# Volume per atom, formation energy and density of states near the Fermi level across a set of crystals of space group R3m that contain lead

Below, volume per atom, formation energy and density of states near the Fermi level for 10 crystals of space group R3m that contain lead. All of it was calculated in the unnamed code at the r2SCAN level.

```
crystal      volume per atom (Å³)  formation energy (eV/atom)  DOS within 0.2 eV of the Fermi level (states/eV per atom)
Si7Pb3                      25.56                       0.347                                                      0.061
SiSn2Pb                     32.71                       0.202                                                      0.089
Si7Pb                       22.17                       0.180                                                      0.110
Si3Ge3Pb2C2                 20.03                       0.499                                                      0.181
SiSn2Pb5                    37.28                       0.218                                                      0.201
Ge5Pb3                      28.43                       0.188                                                      0.331
InAu2Sn2Pb                  25.68                      -0.123                                                      0.345
ZnAu2Sn2Pb                  24.27                      -0.095                                                      0.373
MgAu2Sn2Pb                  24.74                      -0.251                                                      0.406
LiAu2Sn2Pb                  24.08                      -0.242                                                      0.470
```

- The formation energy spans from MgAu2Sn2Pb, at -0.251 eV/atom, to Si3Ge3Pb2C2, at 0.499 eV/atom.
- A higher density of states near the Fermi level usually comes with a lower formation energy here, with some exceptions.
- Take Si3Ge3Pb2C2 and SiSn2Pb: the density of states near the Fermi level is higher for Si3Ge3Pb2C2 (0.181 states/eV per atom against 0.089 states/eV per atom), but the formation energy is higher (0.499 eV/atom against 0.202 eV/atom).
- The 4 crystals that contain gold have a mean formation energy of -0.178 eV/atom. For the others it is 0.272 eV/atom.